# Density of states near the Fermi level and distance to the site's neighbours of point defects in crystals that contain molybdenum

For each of 9 point defects in crystals that contain molybdenum, density of states near the Fermi level and distance to the site's neighbours are given. These were obtained with rev-vdW-DF2, run in VASP.

```
crystal	crystal structure	defect	DOS within 0.4 eV of the Fermi level (states/eV per atom)	mean distance to neighbours (Å)
W3MoTe4Se4	Pm	12.5% Br	0.31	2.6043
NbMoSe4	P-6m2	In-doped, cell of 24 atoms	0.71	2.7203
NbW2MoSe8	P-6m2	25% Bi	0.32	2.9682
TaMoSe2S2	P-6m2	P-doped, cell of 24 atoms	0.45	2.4675
TiMo3Te5Se3	P3m1	Br-doped, cell of 36 atoms	0.36	2.6521
TaMoTeSe3	P3m1	P-doped, cell of 24 atoms	0.45	2.4445
NbWMo2S8	Pmm2	As-doped, cell of 24 atoms	0.32	2.6243
TiMoTe2Se2	P3m1	25% I	0.69	2.8390
TiMoS4	P-6m2	Sb-doped, cell of 24 atoms	0.27	2.5757
```

The distance to the site's neighbours and the density of states near the Fermi level vary independently of each other in this set, as far as can be seen. At 2.9682 Å, the distance to the site's neighbours of NbW2MoSe8 with 25% Bi is the largest in the table. The smallest is that of P-doped TaMoTeSe3, at 2.4445 Å. Averaged over the 3 crystals that contain niobium, the distance to the site's neighbours is 2.7709 Å. Over the remaining crystals it is 2.5972 Å.